Listed below are 14 crystals of three elements together with their densities of states near the Fermi level, as calculated with r2SCAN in VASP 6.6.1. The crystal structures had been relaxed beforehand with PBE+D3(BJ). The mean atomic mass column needs no calculation, since it is fixed by the formula of each crystal.

| crystal | structure | mean atomic mass (u) | DOS within 0.2 eV of the Fermi level (states/eV per atom) |
|---|---|---|---|
| InSbSe3 | C2/m | 95 | 0.167 |
| Hf2Te3Se | P3m1 | 136 | 0.168 |
| AlB4As5 | Fmm2 | 44 | 0.222 |
| InSbTe3 | P-1 | 124 | 0.251 |
| YCI | C2/m | 76 | 0.293 |
| TaSnS4 | P-3m1 | 71 | 0.307 |
| BeCuCl4 | P-4m2 | 36 | 0.320 |
| HgSe3N | C2/m | 90 | 0.341 |
| NbWS4 | Pm | 67 | 0.407 |
| TaWSe4 | P-6m2 | 113 | 0.408 |
| PtSeS | P6_3mc | 102 | 0.552 |
| Re2TeS3 | P3m1 | 99 | 0.558 |
| PbSO | P4/nmm | 85 | 0.682 |
| Nb2Te3Se | P3m1 | 108 | 0.820 |

In this set, no crystal exceeds Nb2Te3Se in density of states near the Fermi level (0.820 states/eV per atom), and none falls below InSbSe3 (0.167 states/eV per atom). Knowing the density of states near the Fermi level of a crystal here tells us little about its mean atomic mass, since the two do not appear to be related in any clear way. InSbSe3 and Hf2Te3Se have almost equal density of states near the Fermi level, 0.167 states/eV per atom and 0.168 states/eV per atom, yet their mean atomic mass is quite different: 95 u for the first and 136 u for the second.